# Distance to the site's neighbours and density of states near the Fermi level of point defects in crystals that contain tungsten

Here we compare 20 point defects in crystals that contain tungsten by their distance to the site's neighbours and density of states near the Fermi level. All values come from calculations with r2SCAN in the unnamed plane-wave code.

```
crystal     crystal structure                                             defect  mean distance to neighbours (Å)  DOS within 0.4 eV of the Fermi level (states/eV per atom)
WSiGe                    Cmmm                                           12.5% Sn                            2.736                                                      0.162
V2W2MoC3N2                 Cm                                            11.1% S                            2.272                                                      0.187
W4Si5Ge3                 Amm2                         Al-doped, cell of 24 atoms                            2.673                                                      0.191
W3Si5Ge                  Fmm2                         Zr-doped, cell of 27 atoms                            2.691                                                      0.192
TaW2Si6                  C2/m                         Sc-doped, cell of 45 atoms                            2.697                                                      0.199
HfWN2                   P-6m2                          O-doped, cell of 36 atoms                            2.270                                                      0.205
TaWMoS6                     –                  Br-doped, sheet, cell of 45 atoms                            2.653                                                      0.244
HfWGeC                    R3m                          B-doped, cell of 28 atoms                            2.234                                                      0.327
NbWSi2C4                 P3m1                          B-doped, cell of 32 atoms                            2.095                                                      0.335
HfW2              cubic Laves                         Zr-doped, cell of 24 atoms                            3.187                                                      0.415
TiWSiGe                  Pmm2                         Ta-doped, cell of 32 atoms                            2.838                                                      0.424
IrWO4                  I4_1md                                           12.5% Sb                            2.167                                                      0.439
W3Mo                     Cmmm                                             25% Cr                            2.711                                                      0.463
VWN2                     Imm2                         Nb-doped, cell of 32 atoms                            2.177                                                      0.482
W                         bcc                                           12.5% La                            2.806                                                      0.571
Ir3W                 P6_3/mmc                         Ni-doped, cell of 24 atoms                            2.709                                                      0.574
TaW2                     Fmmm  12.5% Nb, −1.2% biaxial strain in the (001) plane                            2.957                                                      0.575
Rh3W                 P6_3/mmc                         Mo-doped, cell of 24 atoms                            2.708                                                      0.704
TaW                      P2/m                         Nb-doped, cell of 32 atoms                            2.782                                                      0.727
Ni4W                     I4/m                                             25% Mo                            2.526                                                      0.976
```

Of all entries, Ni4W with 25% Mo has the highest density of states near the Fermi level, at 0.976 states/eV per atom, and WSiGe with 12.5% Sn the lowest density of states near the Fermi level, at 0.162 states/eV per atom. Knowing the distance to the site's neighbours of a crystal in this table tells us little about its density of states near the Fermi level. Splitting the table, we find a mean density of states near the Fermi level of 0.251 states/eV per atom for the 6 crystals that contain silicon and of 0.492 states/eV per atom for all others. Although the distance to the site's neighbours of WSiGe with 12.5% Sn (2.736 Å) almost equals that of Ni-doped Ir3W (2.709 Å), their densities of states near the Fermi level differ clearly: 0.162 states/eV per atom against 0.574 states/eV per atom.